**Calculated density of states near the Fermi level, substitution energy and distance to the site's neighbours of point defects in crystals that contain nitrogen**

Set out below are the density of states near the Fermi level, substitution energy and distance to the site's neighbours of 11 point defects in crystals that contain nitrogen. Every value was calculated with the unnamed plane-wave code, using r2SCAN+SOC.

| crystal | crystal structure | defect | DOS within 0.4 eV of the Fermi level (states/eV per atom) | substitution energy (eV) | mean distance to neighbours (Å) |
|---|---|---|---|---|---|
| NbN | NiAs type | Re-doped, cell of 36 atoms | 0.159 | 3.9 | 2.15 |
| TaN | WC type | W-doped, −2.4% biaxial strain in the (0001) plane, cell of 36 atoms | 0.074 | 1.9 | 2.18 |
| MoN | P6_3mc | Re-doped, cell of 32 atoms | 0.351 | 1.5 | 2.16 |
| Al4PN3 | P3m1 | Ge-doped, cell of 32 atoms | 0.097 | 1.8 | 2.36 |
| Ti5Ge3N | P6_3/mcm | C-doped, cell of 36 atoms | 0.547 | 1.8 | 2.15 |
| Ti2InN | P6_3/mmc | B-doped, cell of 32 atoms | 0.498 | 2.3 | 2.15 |
| TiN | rock salt | La-doped, cell of 54 atoms | 0.395 | 4.6 | 2.34 |
| HfN | rock salt | As-doped, cell of 54 atoms | 0.288 | 5.2 | 2.47 |
| WN | WC type | Ag-doped, cell of 36 atoms | 0.391 | 0.3 | 2.36 |
| Zr2NbC2N | P-3m1 | Mo-doped, cell of 24 atoms | 0.237 | 1.4 | 2.27 |
| Ta4NbN5 | P-6m2 | Mo-doped, cell of 40 atoms | 0.067 | 1.7 | 2.22 |

The density of states near the Fermi level is highest for C-doped Ti5Ge3N, with 0.547 states/eV per atom, and lowest for Mo-doped Ta4NbN5, with 0.067 states/eV per atom. No evident connection between the distance to the site's neighbours and the density of states near the Fermi level emerges from these values. If one separates the 3 crystals that contain titanium from the others, the mean density of states near the Fermi level is 0.480 states/eV per atom in the first group and 0.208 states/eV per atom in the second.